**Properties of crystals that contain cobalt: elastic constant C11, elastic constant C12, shear modulus and magnetocrystalline anisotropy per volume**

This table contains elastic constant C11, elastic constant C12, shear modulus and magnetocrystalline anisotropy per volume of 8 crystals that contain cobalt, computed at the PBEsol level with the unnamed plane-wave code.

```
crystal            C11 (GPa)  C12 (GPa)  shear modulus (GPa)  magnetic anisotropy per volume, positive for an easy axis (MJ/m³)
CaCoNiSn2 (I-4m2)        110       47.6                 21.1                                                               0.03
CaCoNiGe2 (I-4m2)        169       46.8                 52.7                                                              -0.09
MnCoRhGe (F-43m)         286      186.0                 80.1                                                               0.00
ZnFeCo2 (Heusler)        249      184.9                 84.1                                                               0.00
CoPt7 (Fm-3m)            368      231.4                 89.5                                                               0.00
Mn4Co3Pd (P4/mmm)        299      145.2                 98.3                                                               0.46
Mn4Co3Ni (P4/mmm)        304      166.4                103.7                                                               0.00
Mn4FeCo3 (P4/mmm)        317      183.8                110.0                                                              -0.16
```

At the top of the range in magnetocrystalline anisotropy per volume stands Mn4Co3Pd with 0.46 MJ/m³. At the bottom stands Mn4FeCo3 with -0.16 MJ/m³. Across the table, the shear modulus shows no clear dependence on the magnetocrystalline anisotropy per volume.